This table reports the Fermi velocity and density of states near the Fermi level of 15 crystals of space group I4/mmm, calculated with LDA (VWN) using FLEUR. The geometries used here come from an earlier relaxation with PBEsol. No calculation is involved in the mean atomic mass, which follows from the composition given by the formula.

| crystal | mean Fermi velocity (×10⁵ m/s) | DOS within 0.2 eV of the Fermi level (states/eV per atom) | mean atomic mass (u) |
|---|---|---|---|
| InHg3 | 12.038 | 0.31 | 179 |
| GaHg3 | 11.654 | 0.31 | 168 |
| PtBi2 | 7.456 | 0.44 | 204 |
| Rb | 7.213 | 0.90 | 85 |
| YAu2 | 6.624 | 0.36 | 161 |
| InPd3 | 6.156 | 0.43 | 109 |
| ScAu2 | 5.736 | 0.36 | 146 |
| ScAg2 | 5.141 | 0.40 | 87 |
| ScCu2 | 5.006 | 0.39 | 57 |
| MoGe2 | 4.005 | 0.25 | 80 |
| Pd3Mo | 3.759 | 0.76 | 104 |
| CoCu2 | 3.331 | 0.89 | 62 |
| Al3Mo | 3.082 | 0.77 | 44 |
| Co2NiPt | 2.957 | 1.16 | 93 |
| Co2NiAg | 2.501 | 1.34 | 71 |

- In most cases, a higher mean atomic mass goes together with a higher Fermi velocity.
- Compared with ScCu2, Co2NiPt has a higher mean atomic mass (93 u vs. 57 u) and still a lower Fermi velocity (2.957 ×10⁵ m/s vs. 5.006 ×10⁵ m/s), contrary to the trend.
- Along the series ScCu2 5.006 ×10⁵ m/s, ScAg2 5.141 ×10⁵ m/s, ScAu2 5.736 ×10⁵ m/s, where one element moves down its group, the Fermi velocity increases at each step.